The table lists the band gap and maximum zone-centre phonon frequency without LO shift of 8 crystals that contain oxygen, calculated with LDA in SIESTA 5.4.2.

```
crystal           structure  band gap (eV)  max. phonon at Γ, no LO shift (cm⁻¹)
BaRuO3     cubic perovskite            0.0                                   571
ScZnGaO4                R3m            2.6                                   673
Sr2HfSnO6              I4/m            4.2                                   817
Hf2SiGeO8             I-4m2            4.8                                   997
NaO                P4_2/mmc            0.0                                   437
Ca2TaBiO6            P4/mmm            0.0                                   831
SrCu2O3                Cmmm            0.0                                   624
Cd3HgO4               Pm-3m            0.0                                   400
```

In general, where the maximum zone-centre phonon frequency without LO shift is higher, the band gap is larger too. One exception is Ca2TaBiO6 compared with ScZnGaO4. Its maximum zone-centre phonon frequency without LO shift is higher (831 cm⁻¹ against 673 cm⁻¹), while its band gap is smaller (0.0 eV against 2.6 eV). Sr2HfSnO6 and Ca2TaBiO6 share almost the same maximum zone-centre phonon frequency without LO shift (817 cm⁻¹, 831 cm⁻¹) and still differ clearly in band gap (4.2 eV, 0.0 eV).

LDA usually gives band gaps smaller than the measured values.